# Calculated density of states near the Fermi level and net spin moment per atom of crystals that contain cobalt

Calculations with MS2 in VASP 6.6.1 supply the density of states near the Fermi level and net spin moment per atom of the 10 crystals that contain cobalt shown below. The crystal structures had previously been relaxed with r2SCAN, and these calculations were made on the relaxed structures. Unlike the other columns, the mean atomic mass requires no calculation, being fixed by the formula.

| crystal | DOS within 0.2 eV of the Fermi level (states/eV per atom) | mean atomic mass (u) | net moment per atom (μB) |
|---|---|---|---|
| SrCo2As2 (I4/mmm) | 0.53 | 71.07 | 0.24 |
| Ti2FeCoSb2 (R3m) | 0.42 | 75.67 | 0.17 |
| CoCu4 (R-3m) | 0.39 | 62.62 | 0.36 |
| CoPdGe (P4/nmm) | 0.33 | 79.33 | 0.28 |
| Ba2CoMoO6 (Fm-3m) | 0.47 | 52.55 | 0.30 |
| Co4NiGe (P-6m2) | 0.84 | 61.18 | 1.10 |
| CoSi (Pmmn) | 0.33 | 43.51 | 0.31 |
| TiCoGe (P-62m) | 0.53 | 59.81 | 0.33 |
| BaCo2As2 (I4/mmm) | 0.57 | 81.01 | 0.19 |
| CoAu3Sn4 (P2/m) | 0.40 | 140.59 | 0.09 |

- At the upper end of the range in net spin moment per atom stands Co4NiGe, with 1.10 μB. At the lower end stands CoAu3Sn4, with 0.09 μB.
- The net spin moment per atom generally decreases as the mean atomic mass increases. Where the mean atomic mass is higher, the net spin moment per atom is for the most part smaller.
- Compare CoCu4 and Ba2CoMoO6: the mean atomic mass is higher for CoCu4 (62.62 u against 52.55 u), whereas the net spin moment per atom of CoCu4 is larger (0.36 μB against 0.30 μB). This does not follow the tendency.
- The mean net spin moment per atom is 0.57 μB for the 3 crystals that contain germanium, as against 0.24 μB for the rest of the table.